### Results for crystals of space group Pmmm that contain copper: lattice parameter b, density of states near the Fermi level and lattice parameter a

This table covers 12 crystals of space group Pmmm that contain copper. For each of them it gives the lattice parameter b, density of states near the Fermi level and lattice parameter a. The values come from AM05 calculations run in VASP.

```
crystal,b (Å),DOS within 0.2 eV of the Fermi level (states/eV per atom),a (Å)
InCuAgPt,3.9268,0.4,3.9095
InCuAgIr,3.9076,0.3,3.8161
InCuAgRh,3.8423,0.2,3.8141
InCuAgRu,3.9512,0.7,3.7146
TaGaNi3Cu3,3.8676,0.9,3.6949
AlCuAgPt,3.8459,0.4,3.6000
InNiCuAg,4.0096,0.4,3.4892
CuPt3,3.8451,1.3,2.7235
CuPd3,3.7961,1.4,2.7054
CuRh3,3.7040,1.3,2.6588
Zn2NiCu,3.3673,0.4,2.6528
Ni3Cu,3.4733,1.4,2.4625
```

The table shows a tendency. A larger lattice parameter b usually comes with a larger lattice parameter a. InNiCuAg and InCuAgRh go against this tendency. InNiCuAg has the larger lattice parameter b, 4.0096 Å against 3.8423 Å. Yet its lattice parameter a is smaller, 3.4892 Å against 3.8141 Å. InCuAgPt has the largest lattice parameter a of the table, 3.9095 Å. Ni3Cu has the smallest, 2.4625 Å.